## Table of density of states near the Fermi level and volume per atom for crystals of two elements

The table below lists the density of states near the Fermi level and volume per atom of 13 crystals of two elements. All values were calculated with PBEsol in GPAW 26.7.0.

```
crystal	structure	DOS within 0.2 eV of the Fermi level (states/eV per atom)	volume per atom (Å³)
CuAu	Pmmn	0.272	14.55
VAg8	I4/mmm	0.691	16.55
MoAs	P6_3/mmc	0.488	15.84
W5Mo	C2/m	0.489	15.63
ScSn3	P6_3/mmc	0.604	23.75
AlPt4	I4/m	1.045	14.83
MgHg	R-3m	0.377	21.50
SnP3	R-3m	0.236	20.19
FeNi	WC type	0.940	10.84
Ge5C3	Cm	0.122	14.38
LiGe	Immm	0.179	19.12
Hf2Zn	I4/mmm	0.736	19.10
FeAu7	Fm-3m	1.002	16.83
```

No clear trend links the density of states near the Fermi level to the volume per atom in this table. LiGe and Hf2Zn have nearly the same volume per atom (19.12 Å³ and 19.10 Å³), but their density of states near the Fermi level differs clearly: 0.179 states/eV per atom for LiGe and 0.736 states/eV per atom for Hf2Zn. Of all entries, ScSn3 shows the largest volume per atom, at 23.75 Å³, while FeNi shows the smallest volume per atom, at 10.84 Å³.